Computed maximum atomic spin moment, density of states near the Fermi level and degree of spin polarisation near the Fermi level for crystals of space group Amm2

This table gathers 6 crystals of space group Amm2 and gives the maximum atomic spin moment, density of states near the Fermi level and degree of spin polarisation near the Fermi level of each, as LDA predicts them in SIESTA. A prior relaxation with PBEsol fixes the crystal structures used here.

| crystal | max. spin moment of an atom (μB) | DOS within 0.2 eV of the Fermi level (states/eV per atom) | degree of spin polarisation (%) |
|---|---|---|---|
| FeNiB2 | 0.868 | 0.494 | 1.24 |
| MnFe3CoNi | 2.337 | 1.594 | 5.41 |
| FePdB2 | 1.335 | 0.452 | 15.16 |
| FePtB2 | 1.102 | 0.520 | 24.06 |
| Mn3Ni2AgP3 | 2.087 | 0.633 | 38.41 |
| Fe3CoNiPd | 2.698 | 0.903 | 46.12 |

Crystals with a higher density of states near the Fermi level mostly have a larger maximum atomic spin moment as well. Compare FeNiB2 with FePdB2. The density of states near the Fermi level is higher for FeNiB2, 0.494 states/eV per atom against 0.452 states/eV per atom, and still the maximum atomic spin moment of FeNiB2 is smaller: 0.868 μB against 1.335 μB.